# Computed band gaps of crystals that contain gallium

The following table covers 9 crystals that contain gallium and gives their band gaps as calculated with PBEsol+D3(BJ) in GPAW. The crystal structures come from an earlier relaxation with PBE+D3(BJ). The formula alone sets the mean atomic mass, so this column is not a calculated result.

```
crystal             band gap (eV)  mean atomic mass (u)
GaN (wurtzite)              1.909                    42
GaSe (P-6m2)                0.699                    74
GaCuTeSe (P3m1)             0.000                    85
NaGaBr4 (Cmcm)              3.081                    69
AlGa2In3Se4S2 (Cm)          0.645                    74
AlGa4In3Se8 (P3m1)          0.550                    80
GaN (zinc blende)           1.744                    42
Ga2Au2Se3S (P3m1)           0.000                   100
Ga2TeSe (P6_3mc)            0.255                    87
```

In general, where the mean atomic mass is higher, the band gap is smaller. Compare NaGaBr4 and GaN (zinc blende). The mean atomic mass of NaGaBr4 is higher, 69 u against 42 u, yet its band gap of 3.081 eV is larger than the 1.744 eV of GaN (zinc blende). For the 6 crystals that contain selenium, the band gap averages 0.358 eV. The rest average 2.245 eV.

The band gaps here come from PBEsol+D3(BJ), which usually gives values smaller than measured ones. Calculations like these leave open whether every listed crystal can be made, and some exist only on paper.